Computed gap between filled and empty levels, maximum shift of a host atom and defect formation energy for point defects in crystals that contain selenium

Below are gap between filled and empty levels, maximum shift of a host atom and defect formation energy for 12 point defects in crystals that contain selenium. All numbers come from our own r2SCAN calculations in VASP.

```
crystal,crystal structure,defect,gap between filled and empty levels (eV),max. shift of a host atom (Å),defect formation energy (eV)
Zn2SeS,R3m,"Se-on-S antisite (site 2 of 2), cell of 32 atoms",2.02,0.104,0.264
Cd6SeS5,Cm,"S vacancy (site 4 of 5), cell of 23 atoms",1.74,0.902,2.953
Be4TeSe3,P-43m,"Be interstitial, cell of 33 atoms",1.04,1.167,4.041
Cd2TeSe,R3m,"Te-on-Se antisite, cell of 28 atoms",0.76,0.151,0.326
PtSnSeS3,Ima2,"Se-on-S antisite (next to 2 Pt and 1 Sn), cell of 24 atoms",0.63,0.044,0.066
Zn2Cd2SeS3,P3m1,"Xe interstitial, cell of 33 atoms",0.54,1.601,5.532
Pb3TeSe2,P2/m,"Te vacancy, cell of 23 atoms",0.11,0.424,2.141
Ga2BiSe4,P4/nnc,"Bi vacancy, cell of 27 atoms",0.03,1.412,2.580
SnSeS,Imma,"Sn-on-Se antisite, cell of 24 atoms",0.00,0.525,1.579
Hg6Te3Se2S,P3m1,"Hg-on-Se antisite (site 2 of 2), cell of 36 atoms",0.00,0.544,1.700
Ge4SnTe3Se2,Cm,"H interstitial, cell of 31 atoms",0.00,0.578,1.512
Cd2SeS,P3m1,"Cd vacancy (next to 1 S and 3 Se), cell of 35 atoms",0.00,0.229,3.924
```

The Xe interstitial in Zn2Cd2SeS3 has the largest maximum shift of a host atom in the table, at 1.601 Å, and the Se-on-S antisite in PtSnSeS3 the smallest, at 0.044 Å. The table shows the defect formation energy mostly following the maximum shift of a host atom: larger maximum shift of a host atom, higher defect formation energy. The H interstitial in Ge4SnTe3Se2 and the Cd vacancy in Cd2SeS do not fit the tendency. With the larger maximum shift of a host atom (0.578 Å against 0.229 Å), the H interstitial in Ge4SnTe3Se2 still has the lower defect formation energy (1.512 eV against 3.924 eV).

Each defect is neutral, and its energy counts atoms exchanged with the pure elements.